The table lists the effective hole mass, band gap and mean nearest-neighbour distance of 6 crystals that contain germanium, calculated with AM05 in SIESTA.

```
crystal,structure,hole mass (mₑ),band gap (eV),mean nearest-neighbour distance (Å)
SiGeO4,P-42_1m,1.266,2.461,1.802
TiGeO4,P-42_1m,1.617,1.319,1.922
ZrHfSiGeO8,Pmmm,2.259,1.287,1.931
Ti2GeSnO8,Pmmm,1.669,1.111,1.953
Cd4SiGeO8,P3m1,1.426,0.977,1.893
CsGeBr3,cubic perovskite,0.048,0.501,2.997
```

Of all the entries, SiGeO4 has the largest band gap, at 2.461 eV. The smallest band gap, 0.501 eV, is found for CsGeBr3. On the whole, the mean nearest-neighbour distance falls as the band gap rises. For ZrHfSiGeO8 and Cd4SiGeO8 the order is different: ZrHfSiGeO8 has the larger band gap (1.287 eV versus 0.977 eV), while its mean nearest-neighbour distance (1.931 Å) is larger than that of Cd4SiGeO8 (1.893 Å). Crystals that contain silicon (3 in the table) average 1.575 eV in band gap, and the rest 0.977 eV.

Not all of these crystals need be makeable, as calculations of this kind do not show that, and some exist only on paper.